For 8 films with (010) faces I give here the mean nearest-neighbour distance and surface energy. The values come from my own calculations with PBEsol, run in VASP.

| crystal | crystal structure | film | mean nearest-neighbour distance (Å) | surface energy (J/m²) |
|---|---|---|---|---|
| ZrHfO4(010) | Pc | 5.0 Å | 2.00 | 1.710 |
| ZrHfTiN3(010) | Imm2 | 4.4 Å | 2.15 | 1.622 |
| VNi2(010) | Immm | 5.3 Å | 2.46 | 3.273 |
| NiPtW(010) | Imm2 | 3.8 Å | 2.51 | 3.213 |
| NiCu2Sn(010) | P2_1/m | 4.3 Å | 2.52 | 1.214 |
| PbSnS2(010) | Amm2 | 6.1 Å | 2.54 | 0.506 |
| CuAuTe(010) | Cmcm | 8.9 Å | 2.55 | 0.289 |
| Tl2BiSbSe4(010) | C2/m | 6.3 Å | 2.90 | 0.534 |

I see a general tendency for the surface energy to be lower in crystals whose mean nearest-neighbour distance is larger. The surface energy of VNi2(010) is higher than that of ZrHfO4(010) (3.273 J/m² against 1.710 J/m²), even though VNi2(010) has the larger mean nearest-neighbour distance (2.46 Å against 2.00 Å).

A near match in mean nearest-neighbour distance (2.51 Å for NiPtW(010), 2.52 Å for NiCu2Sn(010)) does not bring a match in surface energy, which is 3.213 J/m² and 1.214 J/m² respectively. Of the crystals listed, Tl2BiSbSe4(010) has the largest mean nearest-neighbour distance, 2.90 Å, and ZrHfO4(010) the smallest, 2.00 Å.